## Log entry: volume per atom, density and formation energy of crystals of space group P3m1

The numbers in this table are calculated, not measured: volume per atom, density and formation energy for 9 crystals of space group P3m1, from PBE runs in CP2K. The mean atomic mass doesn't depend on the calculations at all. It follows from the formula.

| crystal | volume per atom (Å³) | density (g/cm³) | formation energy (eV/atom) | mean atomic mass (u) |
|---|---|---|---|---|
| Si5Sn3C4 | 16.7 | 4.5 | 0.592 | 45.38 |
| Si3Ge4C | 19.7 | 4.1 | 0.337 | 48.35 |
| In6As5N | 27.5 | 5.4 | −0.072 | 89.79 |
| AlInSbP | 28.4 | 4.3 | −0.240 | 73.63 |
| TiCo6Si3Ge3 | 12.4 | 7.2 | −0.316 | 54.12 |
| HfTa2NbAl2Co6 | 13.5 | 10.7 | −0.324 | 86.74 |
| LuSc3Os8 | 16.8 | 15.1 | −0.360 | 152.64 |
| Ta2VCN2 | 10.4 | 12.1 | −0.915 | 75.48 |
| Zr2HfTaN4 | 11.6 | 10.7 | −1.624 | 74.74 |

On the whole, crystals with a higher formation energy also have a larger volume per atom, though not every pair follows this. Not every pair follows it. For Si5Sn3C4 the formation energy is 0.592 eV/atom and for AlInSbP it is −0.240 eV/atom, but the volume per atom of Si5Sn3C4 (16.7 Å³) is smaller than that of AlInSbP (28.4 Å³). The 3 crystals that contain tantalum have a mean volume per atom of 11.8 Å³. For the others the mean is 20.2 Å³.